Calculated minimum direct gap and bulk modulus for crystals of three elements

The table lists the minimum direct gap and bulk modulus of 20 crystals of three elements. We calculate all values with PBEsol in Quantum ESPRESSO.

```
crystal          structure  minimum direct gap (eV)  bulk modulus (GPa)
TlPbI3    cubic perovskite                     1.07                17.9
K2PdF6               Fm-3m                     2.16                20.0
Ca2PI                 R-3m                     1.76                36.9
Na2Be3S4             P-6m2                     2.33                38.4
SrPH                   R3m                     1.53                41.0
Cd4Te3Se              Pmm2                     0.44                44.6
Sr3BiN               Pm-3m                     0.20                47.8
Sr2SeS              P4/mmm                     2.15                49.0
MgSiAs2              I-42d                     1.06                62.5
MgZnS2               P-4m2                     2.56                68.0
CsNbO3                P4mm                     2.62                68.8
Al2AsP                 R3m                     2.12                79.2
LiBiO3                 R3c                     0.86                95.6
LaYO3                P-6m2                     2.09               106.5
SrCa3O4               R-3m                     3.65               109.0
ScInN2               I-42d                     2.30               141.5
VInC2               P6_3mc                     1.32               146.7
HfPdSi        half-Heusler                     1.47               158.4
AlCuO2            P6_3/mmc                     2.45               183.9
MgRh2O4             spinel                     1.05               187.8
```

The bulk modulus does not follow the minimum direct gap in any clear way here. Of all the crystals here, SrCa3O4 shows the largest minimum direct gap, at 3.65 eV, while Sr3BiN shows the smallest minimum direct gap, at 0.20 eV. With a minimum direct gap of 1.06 eV for MgSiAs2 and 1.05 eV for MgRh2O4, the two crystals are almost equal in this respect, yet the bulk modulus is 62.5 GPa for MgSiAs2 and 187.8 GPa for MgRh2O4.